# Density and formation energy for a set of crystals that contain barium

For 6 crystals that contain barium, the density and formation energy were calculated with r2SCAN using VASP 6.6.1. The results are given below.

| crystal | structure | density (g/cm³) | formation energy (eV/atom) |
|---|---|---|---|
| Ba3SrNb2Al2O12 | I4mm | 6.11 | −3.24 |
| BaCuF3 | cubic perovskite | 5.73 | −2.81 |
| Ba3CaPd2O6 | C2 | 6.38 | −2.24 |
| BaCaGe2H4O8 | I-4 | 4.10 | −1.96 |
| Ba3Sr3GaBiO2 | P-4m2 | 5.53 | −1.56 |
| Ba3Al3SiGe2 | R32 | 4.36 | −0.54 |

Across the table, the density generally falls as the formation energy rises. Ba3CaPd2O6 and Ba3SrNb2Al2O12 run against this tendency: Ba3CaPd2O6 has the higher formation energy (−2.24 eV/atom against −3.24 eV/atom), yet its density is higher (6.38 g/cm³ against 6.11 g/cm³). At 6.38 g/cm³, the density of Ba3CaPd2O6 is the highest in the set. That of BaCaGe2H4O8, 4.10 g/cm³, is the lowest. Some of these crystals exist only on paper, and calculations of this type do not tell whether all of them can be made.